# Values of change in volume per atom, distance to the site's neighbours and density of states near the Fermi level calculated for point defects in crystals that contain zirconium

The table lists the calculated change in volume per atom, distance to the site's neighbours and density of states near the Fermi level of 13 point defects in crystals that contain zirconium. All values were obtained with r2SCAN in the unnamed plane-wave code.

| crystal | crystal structure | defect | change in volume (%) | mean distance to neighbours (Å) | DOS within 0.4 eV of the Fermi level (states/eV per atom) |
|---|---|---|---|---|---|
| Zr2Mo2SiC3 | P6_3mc | 25% Sc | -0.8 | 2.317 | 0.377 |
| Zr2CN | P4/mmm | O-doped, cell of 32 atoms | -0.3 | 2.397 | 0.266 |
| ZrHfC2 | R-3m | F-doped, cell of 28 atoms | 0.8 | 2.479 | 0.177 |
| ZrOs | CsCl type | 25% Co | -0.9 | 2.826 | 0.347 |
| ZrHfC | Pmn2_1 | Ta-doped, cell of 24 atoms | -1.1 | 2.199 | 0.544 |
| ZrHfN2 | P4/mmm | 12.5% Pb, +1% biaxial strain in the (001) plane | 1.2 | 2.402 | 0.289 |
| Zr2Ni | I4/mcm | 25% Ag | 4.2 | 2.825 | 1.109 |
| ZrTa2C3 | P-3m1 | V-doped, cell of 24 atoms | -2.4 | 2.244 | 0.333 |
| ZrAl3 | I4/mmm | Pb-doped, cell of 40 atoms | 1.5 | 2.987 | 0.258 |
| ZrNi3 | P6_3/mmc | 25% Hf | -0.5 | 2.651 | 0.330 |
| ZrHf2CN2 | P3m1 | Mo-doped, cell of 24 atoms | -1.1 | 2.315 | 0.268 |
| ZrTiSn2 | Pmn2_1 | In-doped, cell of 32 atoms | 0.0 | 3.024 | 0.493 |
| Zr5Sn2C3 | R-3m | B-doped, cell of 30 atoms | 0.9 | 2.382 | 0.279 |

When the crystals are compared by density of states near the Fermi level, no consistent trend in the change in volume per atom is observed. The highest density of states near the Fermi level in the table is found for Zr2Ni with 25% Ag, at 1.109 states/eV per atom, and the lowest for F-doped ZrHfC2, at 0.177 states/eV per atom.